# Mean nearest-neighbour distance, density and band gap for a set of crystals of space group C2

Below you will find 14 crystals of space group C2, together with their mean nearest-neighbour distance, density and band gap. These numbers were calculated using VASP and r2SCAN. The mean atomic mass in the table is not a result of the calculations. It follows directly from the chemical formula.

```
crystal      mean nearest-neighbour distance (Å)  density (g/cm³)  band gap (eV)  mean atomic mass (u)
Si2SnO6                                     1.65            3.558          4.072                    30
Ga3AsP2O12                                  1.62            3.767          4.532                    30
BeAg2SiS4                                   2.17            4.070          1.611                    48
Ga5As2P3                                    2.38            4.637          1.737                    59
Sc2In2Sb3F3                                 2.42            4.807          0.000                    74
Zn4Si3GeAs8                                 2.37            4.828          0.000                    64
Zn2Sn2SbP3                                  2.45            4.925          0.657                    73
ZrTi5C2N2                                   2.11            5.224          0.000                    38
Zn6Te5S                                     2.52            5.473          1.683                    89
Y2ScIn3N6                                   2.32            6.846          1.790                    54
Ti2WSi3Ge3                                  2.58            7.364          0.000                    65
Nb4As3P                                     2.59            7.594          0.000                    78
AlGa3Ru2                                    2.56            8.726          0.244                    73
AuPdSn4Bi4                                  2.87            9.893          0.000                   161
```

As a rule, crystals with a larger mean nearest-neighbour distance also have a higher mean atomic mass, though there are exceptions. Compared with Sc2In2Sb3F3, Ti2WSi3Ge3 has the larger mean nearest-neighbour distance (2.58 Å against 2.42 Å), yet its mean atomic mass of 65 u is lower than the 74 u of Sc2In2Sb3F3. The mean nearest-neighbour distance ranges from 1.62 Å for Ga3AsP2O12 up to 2.87 Å for AuPdSn4Bi4.